# Computed band gaps of crystals that contain tellurium

This table holds the band gaps that I calculated for 16 crystals that contain tellurium. The calculations were done with r2SCAN in GPAW 26.7.0. The crystal structures were relaxed beforehand with PBEsol. Unlike the other values, the mean atomic mass follows from the formula alone.

| crystal | structure | band gap (eV) | mean atomic mass (u) |
|---|---|---|---|
| PtTeSe | P2_1/m | 0.00 | 133.9 |
| MgHgTeSe | P3m1 | 0.37 | 107.9 |
| AlAuTe2 | P3m1 | 0.00 | 119.8 |
| Na2Te3 | Cmce | 0.63 | 85.8 |
| Sr2NiTeO6 | C2/m | 1.57 | 45.8 |
| Mg2TeS | P4/mmm | 1.58 | 52.1 |
| MgTe | wurtzite | 3.22 | 76.0 |
| TiPtTe2Se2 | P3m1 | 0.00 | 109.3 |
| Cd4HgTe5 | Imm2 | 0.87 | 128.8 |
| CaCu2GeTe4 | I-42m | 0.72 | 93.8 |
| GeSn2Te2Se | P3m1 | 0.23 | 107.4 |
| KFeTe2 | C2/c | 0.60 | 87.5 |
| SnPb2TeSe2 | Immm | 0.00 | 136.4 |
| NaInTe2 | I4/mcm | 0.91 | 98.3 |
| Ge3PbTe2Se2 | C2/m | 0.43 | 104.8 |
| Cu3Te2 | P4mm | 0.00 | 89.2 |

In most cases a larger band gap goes along with a lower mean atomic mass. An exception is Cd4HgTe5: its band gap (0.87 eV) is larger than that of Cu3Te2 (0.00 eV), yet its mean atomic mass (128.8 u) is higher than that of Cu3Te2 (89.2 u). The 3 crystals that contain magnesium have a mean band gap of 1.72 eV. The others have a mean of 0.46 eV.